Calculated formation energy, density of states near the Fermi level, mean nearest-neighbour distance and density of crystals of space group P3m1

The 10 crystals of space group P3m1 in the table below were treated with PBE in CP2K 2026.2, and their calculated formation energy, density of states near the Fermi level, mean nearest-neighbour distance and density are listed.

| crystal | formation energy (eV/atom) | DOS within 0.2 eV of the Fermi level (states/eV per atom) | mean nearest-neighbour distance (Å) | density (g/cm³) |
|---|---|---|---|---|
| CaZn2SbP | −0.5354 | 0.05 | 2.6463 | 4.70 |
| Si2GeSnC2 | 0.4136 | 0.13 | 2.0018 | 4.73 |
| In3Sb2P | −0.1231 | 0.07 | 2.7316 | 5.14 |
| In3AsPN | 0.0231 | 0.12 | 2.4240 | 5.36 |
| TaGeSnC | 0.7447 | 0.54 | 2.2322 | 8.42 |
| Al6CoPt3 | −0.8401 | 0.33 | 2.5029 | 8.54 |
| TaVCN | −0.7115 | 0.66 | 2.1459 | 10.60 |
| RuWN2 | 0.1107 | 0.60 | 2.0264 | 11.27 |
| HfTiWN3 | −1.1579 | 0.46 | 2.1760 | 12.00 |
| TaRuW | 0.1489 | 0.97 | 2.7419 | 15.90 |

The density and the density of states near the Fermi level broadly increase together across the table. The comparison of HfTiWN3 with TaVCN runs counter to this trend. Although HfTiWN3 has the higher density of the two (12.00 g/cm³ against 10.60 g/cm³), its density of states near the Fermi level is lower (0.46 states/eV per atom against 0.66 states/eV per atom). TaRuW shows the highest density (15.90 g/cm³) and CaZn2SbP the lowest (4.70 g/cm³).